This table covers 11 crystals of two elements. Its columns give the densities of states near the Fermi level, computed with WC using Elk. Before these calculations, the crystal structures had been relaxed. The method for that was PBE. Keep in mind that the mean atomic mass is not computed. It is fixed by the formula.

| crystal | structure | mean atomic mass (u) | DOS within 0.2 eV of the Fermi level (states/eV per atom) |
|---|---|---|---|
| Cu3Pt | Cu3Au type | 96 | 0.467 |
| TiGe | P6_3/mmc | 60 | 0.310 |
| TiSi | Cmmm | 38 | 0.593 |
| Sn3Se2 | P2_1/m | 103 | 0.236 |
| ZrHf | WC type | 135 | 0.930 |
| ZnPt | P4/mmm | 130 | 0.223 |
| Nb3B4 | Immm | 46 | 0.303 |
| Ni2Cu5 | C2/m | 62 | 0.586 |
| ScSe | rock salt | 62 | 0.638 |
| NbN | NiAs type | 53 | 0.206 |
| TiN | rock salt | 31 | 0.421 |

In the table, ZrHf has the highest density of states near the Fermi level. That value is 0.930 states/eV per atom. At the other end sits NbN, with 0.206 states/eV per atom. Put the density of states near the Fermi level next to the mean atomic mass. No clear pattern shows up in this set.